**Table of Young's modulus, elastic constant C11 and elastic constant C12 for crystals of three elements**

This table gives calculated Young's modulus, elastic constant C11 and elastic constant C12 for 14 crystals of three elements. The method is GAM, and the calculations were done in VASP.

\begin{tabular}{lrrrr}
\hline
crystal & structure & Young's modulus (GPa) & C11 (GPa) & C12 (GPa) \\
\hline
AgPN2 & I-42d & 222.86 & 287.82 & 78.70 \\
Al2CoNi & Heusler & 240.70 & 221.70 & 115.57 \\
SrB2C2 & I4/mcm & 223.69 & 381.19 & 180.48 \\
NiPt2Sn & P4/mmm & 225.64 & 243.47 & 125.19 \\
SrCa2S3 & P-3m1 & 87.98 & 98.17 & 27.91 \\
SrCa2Se3 & P-3m1 & 68.76 & 77.39 & 22.54 \\
NbAl3Ni2 & P4/mmm & 233.09 & 264.23 & 84.60 \\
SrRhAs & P6\_3/mmc & 62.92 & 120.92 & 78.04 \\
Mg4Se3S & P-43m & 51.26 & 59.91 & 36.78 \\
TaAl3Ni2 & P4/mmm & 237.98 & 282.45 & 77.38 \\
SrCa2Te3 & P-3m1 & 49.91 & 57.02 & 17.39 \\
Al2NiAg & Heusler & 132.30 & 151.01 & 112.01 \\
SrIrAs & P6\_3/mmc & 76.77 & 149.33 & 89.93 \\
Al2NiRh & Heusler & 175.03 & 199.04 & 150.61 \\
\hline
\end{tabular}

Where the elastic constant C12 is higher, the elastic constant C11 is mostly higher too. Compare Al2NiAg with TaAl3Ni2. With 112.01 GPa against 77.38 GPa, Al2NiAg has the higher elastic constant C12. Its elastic constant C11, however, is lower, at 151.01 GPa against 282.45 GPa.

The tendency also fails for Al2NiRh and AgPN2. With 150.61 GPa against 78.70 GPa, Al2NiRh has the higher elastic constant C12, but its elastic constant C11 is lower: 199.04 GPa compared with 287.82 GPa for AgPN2. The elastic constant C12 is highest for SrB2C2, at 180.48 GPa, and lowest for SrCa2Te3, at 17.39 GPa. Compare SrRhAs and TaAl3Ni2. Their elastic constants C12 nearly match at 78.04 GPa and 77.38 GPa, while their elastic constants C11 are 120.92 GPa and 282.45 GPa. Of the crystals listed, 3 contain calcium. Their mean elastic constant C12 is 22.61 GPa, while the remaining crystals average 102.66 GPa.